# Crystals of space group Cm and their calculated density and volume per atom

The density and volume per atom of 12 crystals of space group Cm were calculated with MACE-MPA-0, using MACE 0.3.16, and are collected in the table. Unlike the other quantities, the mean atomic mass is obtained from the formula rather than from the calculations.

| crystal | density (g/cm³) | volume per atom (Å³) | mean atomic mass (u) |
|---|---|---|---|
| Ge7Sn5 | 5.400 | 28.2 | 91.83 |
| In2AsP | 4.956 | 28.1 | 83.88 |
| Al4SbAs2P | 3.559 | 23.9 | 51.31 |
| AlGa5P2N4 | 4.808 | 14.2 | 41.13 |
| Ni3Au2Sn2 | 11.218 | 17.1 | 115.35 |
| V4GeSn3 | 6.748 | 19.5 | 79.07 |
| Mg3Zn5O8 | 4.250 | 12.9 | 32.99 |
| NbVO5 | 3.874 | 13.7 | 31.98 |
| W5Si6Ge4 | 10.742 | 14.2 | 91.88 |
| Bi3Sb | 8.654 | 35.9 | 187.17 |
| HfTi3O8 | 4.796 | 13.0 | 37.51 |
| Mg2CdHgTe4 | 5.052 | 35.8 | 109.00 |

- The data show a tendency for the mean atomic mass to be higher in crystals whose volume per atom is larger.
- Al4SbAs2P and W5Si6Ge4 run counter to this trend. The volume per atom is 23.9 Å³ for Al4SbAs2P and 14.2 Å³ for W5Si6Ge4, whereas the mean atomic mass is 51.31 u and 91.88 u, so that the mean atomic mass of Al4SbAs2P is lower despite its larger volume per atom.
- For the 3 crystals that contain oxygen, the volume per atom averages 13.2 Å³. The other crystals average 24.1 Å³.